**Calculated values of substitution energy and change in volume per atom for oxygen-doped crystals**

I computed the substitution energy and change in volume per atom of 13 oxygen-doped crystals at the MACE-MPA-0 level with MACE 0.3.16, and the table below summarizes the values.

| crystal | crystal structure | defect | substitution energy (eV) | change in volume (%) |
|---|---|---|---|---|
| Ta2NbN3 | P-6 | O-doped, cell of 36 atoms | -1.16 | 0.29 |
| YSc7N8 | P2/m | O-doped, cell of 32 atoms | -3.42 | -0.52 |
| AlGa3P2N2 | Cm | O-doped, cell of 32 atoms | -2.49 | 0.22 |
| Sc2GaIn2N5 | R3m | O-doped, cell of 40 atoms | -3.00 | 0.37 |
| Al2In2PN3 | Cm | O-doped, cell of 32 atoms | -2.45 | 1.02 |
| Ta2N | CdI2 type | O-doped, cell of 27 atoms | -0.76 | 0.26 |
| GaAlN2 | P-4m2 | O-doped, cell of 32 atoms | -2.25 | 1.02 |
| YN | rock salt | O-doped, cell of 32 atoms | -3.49 | -0.43 |
| Ta3AlC2 | P6_3/mmc | O-doped, cell of 48 atoms | -1.11 | 0.26 |
| Ti2NbN3 | P-3m1 | O-doped, cell of 24 atoms | -1.69 | 0.86 |
| In2Ag2Se3S | C2 | O-doped, cell of 32 atoms | -0.77 | -2.89 |
| ZrTiN2 | P4/mmm | O-doped, cell of 32 atoms | -1.74 | 0.15 |
| ScInN2 | P4/mmm | O-doped, cell of 32 atoms | -3.16 | 0.04 |

O-doped Ta2N has the highest substitution energy in the table, at -0.76 eV, while the lowest substitution energy, -3.49 eV, belongs to O-doped YN. The substitution energies show no clear dependence on the changes in volume per atom in this table. The 3 crystals that contain tantalum have a mean substitution energy of -1.01 eV, compared with -2.45 eV for the others.

The defects are neutral, and their energies are for atoms exchanged with the pure elements.